### Table of formation energy and volume per atom for crystals that contain tellurium

The table lists the formation energy and volume per atom of 11 crystals that contain tellurium, calculated with PET-OMat-S in UPET.

| crystal | structure | formation energy (eV/atom) | volume per atom (Å³) |
|---|---|---|---|
| Cd4TeSe3 | Amm2 | -0.5722 | 31.462 |
| Mg3Hg3Te5Se | P3m1 | -0.5431 | 34.406 |
| ZnNiTe2 | P-3m1 | -0.0960 | 21.020 |
| Zn2HgPbTe4 | Cm | -0.3038 | 34.168 |
| Sm2TeS2 | P-3m1 | -1.8869 | 28.222 |
| TaCuAg2Te2S2 | Cmm2 | -0.4272 | 28.241 |
| ScNbGe2Te2 | P4mm | -0.5899 | 21.105 |
| LiVTe2 | R-3m | -0.5267 | 23.613 |
| Cd2TeSe | P-4m2 | -0.5317 | 33.051 |
| Cd6Te5S | Cm | -0.4742 | 34.500 |
| Mg3ZnTe4 | P-43m | -0.7686 | 33.316 |

Within this table, the volume per atom does not follow the formation energy in any clear way. At 34.500 Å³, the volume per atom of Cd6Te5S is the largest in the table. The smallest is that of ZnNiTe2, at 21.020 Å³.